The electron affinity and band gap of 14 films with (11-20) faces are tabulated below. I obtained them from calculations with AM05, carried out in SIESTA.

```
crystal              crystal structure                    film  electron affinity (eV)  band gap (eV)
Cd3Hg3Te2S4(11-20)                   –   7 Å, S at the surface                     4.8          0.753
CdSiP2(11-20)                        –   8 Å, P at the surface                     4.5          0.494
Cd3Hg3Te2Se4(11-20)                  –  7 Å, Se at the surface                     4.5          0.975
SbAs(11-20)                        R3m                   6.1 Å                     4.3          0.430
Cd2Si2SbP3(11-20)                    –  8 Å, Sb at the surface                     4.2          0.404
Hg2TeS(11-20)                      R3m                   8.8 Å                     4.1          0.987
CdHgTeSe(11-20)                    R3m                   6.7 Å                     3.9          1.238
MgZnSe2(11-20)                    P3m1                   8.2 Å                     3.6          2.557
GaIn2Sb3(11-20)                   P3m1                   4.5 Å                     3.5          1.150
Cd2SeS(11-20)                     P3m1                   4.2 Å                     3.5          2.521
AlN(11-20)                    wurtzite                   4.7 Å                     3.2          2.182
ZnTe(11-20)                   wurtzite                  12.8 Å                     3.2          2.003
NaBiSeS(11-20)                     R3m                   8.2 Å                     2.9          1.685
SrMgTeSe(11-20)                    R3m                   6.5 Å                     2.0          2.044
```

The band gap ranges from 0.404 eV for Cd2Si2SbP3(11-20) to 2.557 eV for MgZnSe2(11-20). Electron affinity and band gap broadly move in opposite directions. Most crystals with a larger electron affinity have a smaller band gap. An example against the trend: MgZnSe2(11-20) has a larger electron affinity than NaBiSeS(11-20), 3.6 eV compared with 2.9 eV, and still a larger band gap, 2.557 eV compared with 1.685 eV. Crystals that contain antimony (3 of them) average 0.661 eV in band gap, while the remaining ones average 1.585 eV.